SevenNet calculations at the SevenNet-0 level were carried out for 12 crystals that contain tin, and the resulting volume per atom, density and formation energy are tabulated below.

| crystal | structure | volume per atom (Å³) | density (g/cm³) | formation energy (eV/atom) |
|---|---|---|---|---|
| ZrSnPb2O6 | Cm | 14.735 | 8.1 | −1.95 |
| ZrHfSnPbO6 | F-43m | 14.566 | 7.9 | −2.44 |
| BaSn2PbO6 | P4/nbm | 14.379 | 7.8 | −1.82 |
| HfSnSe4 | P-4m2 | 24.890 | 6.8 | −0.70 |
| In2GeSnO6 | R3 | 13.336 | 6.4 | −1.45 |
| Zr6SnPbO8F12 | F-43m | 12.102 | 6.0 | −3.26 |
| Sr2ZrSnO6 | P4mm | 14.409 | 5.5 | −2.73 |
| SnSe2 | Fd-3m | 28.143 | 5.4 | −0.37 |
| Sn3SeS2 | I4/mmm | 25.973 | 5.3 | −0.41 |
| Li2SnTe3 | Cc | 32.699 | 4.4 | −0.59 |
| GeSnO4 | P2 | 17.014 | 4.2 | −1.50 |
| Si3Ge2Sn | P3m1 | 23.518 | 4.1 | 0.06 |

The formation energy is mostly higher where the volume per atom is larger. Against this trend, the formation energy of ZrSnPb2O6 (−1.95 eV/atom) is lower than that of In2GeSnO6 (−1.45 eV/atom), even though the volume per atom of ZrSnPb2O6 (14.735 Å³) is larger than that of In2GeSnO6 (13.336 Å³). For Li2SnTe3 relative to Si3Ge2Sn, too, the tendency is not observed. With 32.699 Å³ against 23.518 Å³, the volume per atom of Li2SnTe3 is larger, whereas its formation energy of −0.59 eV/atom is lower than the value of 0.06 eV/atom found for Si3Ge2Sn.